### Results for crystals of three elements: maximum atomic spin moment and minimum direct gap

For 6 crystals of three elements, we calculated the maximum atomic spin moment and minimum direct gap with PBE+rVV10L, using VASP. The results are collected in the table below. The crystal structures had been relaxed with PBE before these calculations. The mean atomic mass listed alongside is simply derived from each formula.

```
crystal,structure,max. spin moment of an atom (μB),mean atomic mass (u),minimum direct gap (eV)
VIrO3,R3c,1.720,58,0.5
TiVO3,R3c,1.789,29,0.6
Mn2PCl,P-6m2,3.683,44,0.5
Mn2AsCl,P-6m2,3.911,55,0.8
Mn2SbCl,P-6m2,3.977,67,0.5
Mn2BiCl,P-6m2,4.034,89,0.3
```

Mn2BiCl has the largest maximum atomic spin moment in the table, at 4.034 μB, and VIrO3 has the smallest maximum atomic spin moment, at 1.720 μB. Broadly, where the mean atomic mass is higher, the maximum atomic spin moment is larger too. The trend does not hold for VIrO3 and Mn2PCl. Although the mean atomic mass of VIrO3 is higher (58 u versus 44 u), its maximum atomic spin moment (1.720 μB) is smaller than that of Mn2PCl (3.683 μB).